Computed density of states near the Fermi level and maximum atomic spin moment of crystals of space group I4/m that contain oxygen

For 17 crystals of space group I4/m that contain oxygen we calculated the density of states near the Fermi level and maximum atomic spin moment with PBEsol in GPAW 26.7.0, and the results are gathered in the table below.

| crystal | DOS within 0.2 eV of the Fermi level (states/eV per atom) | max. spin moment of an atom (μB) |
|---|---|---|
| Sr2ZrRuO6 | 0.261 | 1.39 |
| Sr2HfRuO6 | 0.268 | 1.38 |
| Sr2TiRuO6 | 0.284 | 1.33 |
| Sr2FePbO6 | 0.287 | 2.69 |
| ZrRuPb2O6 | 0.299 | 1.35 |
| HfRuPb2O6 | 0.303 | 1.35 |
| TiRuPb2O6 | 0.315 | 1.31 |
| NbRuPb2O6 | 0.336 | 0.75 |
| Sr2NbRuO6 | 0.337 | 0.74 |
| La2AlRuO6 | 0.434 | 0.70 |
| RuSnPb2O6 | 0.456 | 1.31 |
| RuGePb2O6 | 0.460 | 1.25 |
| Sr2RuSnO6 | 0.496 | 1.38 |
| Ca2RuSnO6 | 0.507 | 1.39 |
| Lu2TiAlO6 | 0.514 | 0.60 |
| Ca2FePbO6 | 0.534 | 2.18 |
| Sr2CoTeO6 | 0.582 | 2.47 |

- In this table the maximum atomic spin moment and the density of states near the Fermi level show no clear relation to each other.
- A similar maximum atomic spin moment does not guarantee a similar density of states near the Fermi level, as Sr2HfRuO6 and Ca2RuSnO6 show. Their maximum atomic spin moment values are 1.38 μB and 1.39 μB, but their density of states near the Fermi level values are 0.268 states/eV per atom and 0.507 states/eV per atom.
- The highest density of states near the Fermi level in the table belongs to Sr2CoTeO6 (0.582 states/eV per atom), and the lowest to Sr2ZrRuO6 (0.261 states/eV per atom).